The table lists the volume per atom and maximum zone-centre phonon frequency without LO shift of 16 crystals of space group R-3m that contain oxygen, calculated with LDA in VASP 6.6.1.

```
crystal,volume per atom (Å³),"max. phonon at Γ, no LO shift (cm⁻¹)"
RbKPb2O3,22.044,668.73
RbKGe2O3,18.465,733.34
LaCuO2,17.273,672.75
K2CdSe2O6,15.263,816.07
SrCaO2,14.719,461.88
InAgO2,14.187,626.52
Na2CdSe2O6,13.999,827.71
RbScO2,13.934,528.62
ScTlO2,13.867,519.29
KScO2,13.006,536.25
NaInO2,11.955,488.27
AlAuO2,10.810,718.12
NaRhO2,10.308,543.59
MgZnO2,9.218,553.29
NaAlO2,9.161,676.64
NaCoO2,8.916,596.79
```

For these crystals, the volume per atom and the maximum zone-centre phonon frequency without LO shift appear unrelated. The volume per atom of InAgO2 (14.187 Å³) is close to that of Na2CdSe2O6 (13.999 Å³). Their maximum zone-centre phonon frequency without LO shift, however, differs clearly, at 626.52 cm⁻¹ and 827.71 cm⁻¹. Of the crystals listed, RbKPb2O3 has the largest volume per atom (22.044 Å³) and NaCoO2 the smallest (8.916 Å³).

Compared with measurement, volumes from LDA are generally a little too small. The densities derived from them are accordingly a little too large.